This table covers 8 crystals of space group P-3m1 that contain sulfur. It gives their effective hole mass and mean nearest-neighbour distance, calculated with r2SCAN+D3(BJ). The program was VASP.

```
crystal,hole mass (mₑ),mean nearest-neighbour distance (Å)
In4Se3S,0.26,2.61
In2SeS,0.29,2.58
Mg2Ga2Te2S3,0.29,2.43
Mg2In2Te2S3,0.30,2.56
Mg2Al2Te2S3,0.37,2.42
Sn3Se4S2,0.53,2.66
Sn2Se3S,0.58,2.67
HfSnS4,0.92,2.55
```

There is no clear link between the effective hole mass and the mean nearest-neighbour distance in these data. The mean nearest-neighbour distance increases step by step in Mg2Al2Te2S3 2.42 Å, Mg2Ga2Te2S3 2.43 Å, Mg2In2Te2S3 2.56 Å. Only one element changes, down the group. The largest mean nearest-neighbour distance belongs to Sn2Se3S, at 2.67 Å. The smallest mean nearest-neighbour distance belongs to Mg2Al2Te2S3, at 2.42 Å.